Crystals that contain cadmium: maximum zone-centre phonon frequency without LO shift, Debye temperature and elastic constant C44

For 10 crystals that contain cadmium, the maximum zone-centre phonon frequency without LO shift, Debye temperature and elastic constant C44 listed here were obtained from calculations with r2SCAN, carried out in the unnamed code.

| crystal | structure | max. phonon at Γ, no LO shift (cm⁻¹) | elastic Debye temperature (K) | C44 (GPa) |
|---|---|---|---|---|
| Ca2CdHgS4 | P3m1 | 329.4 | 164.40 | 4.89 |
| K4CdP2 | R-3m | 344.7 | 200.82 | 5.57 |
| CdHgTeSe | P3m1 | 171.6 | 145.21 | 10.40 |
| LaCd2Ge2 | P-3m1 | 171.7 | 217.77 | 17.72 |
| RbCdF3 | cubic perovskite | 421.5 | 299.40 | 18.43 |
| Zn2CdHgS4 | P3m1 | 335.8 | 245.56 | 19.08 |
| CdO | wurtzite | 436.6 | 203.73 | 19.57 |
| Cd2HgSe2S | I-4m2 | 251.2 | 174.39 | 22.46 |
| ZnCdCu2O4 | P4/mmm | 581.6 | 378.41 | 57.50 |
| Mg2ZnCdO4 | P4/mmm | 572.1 | 586.61 | 96.05 |

In general, a higher maximum zone-centre phonon frequency without LO shift is accompanied by a higher Debye temperature, though the relation is not strict. Compare Ca2CdHgS4 and LaCd2Ge2: the maximum zone-centre phonon frequency without LO shift is higher for Ca2CdHgS4 (329.4 cm⁻¹ against 171.7 cm⁻¹), whereas the Debye temperature of Ca2CdHgS4 is lower (164.40 K against 217.77 K). This does not follow the tendency. Another departure concerns CdO and Zn2CdHgS4. Although CdO possesses the higher maximum zone-centre phonon frequency without LO shift of the two, 436.6 cm⁻¹ as opposed to 335.8 cm⁻¹, its Debye temperature of 203.73 K is lower than that of Zn2CdHgS4, which is 245.56 K. A similar maximum zone-centre phonon frequency without LO shift, 581.6 cm⁻¹ for ZnCdCu2O4 and 572.1 cm⁻¹ for Mg2ZnCdO4, is accompanied here by a distinct difference in Debye temperature, 378.41 K as compared with 586.61 K. Of the crystals listed, 3 contain zinc. Their mean Debye temperature is 403.53 K, compared with 200.82 K for the others.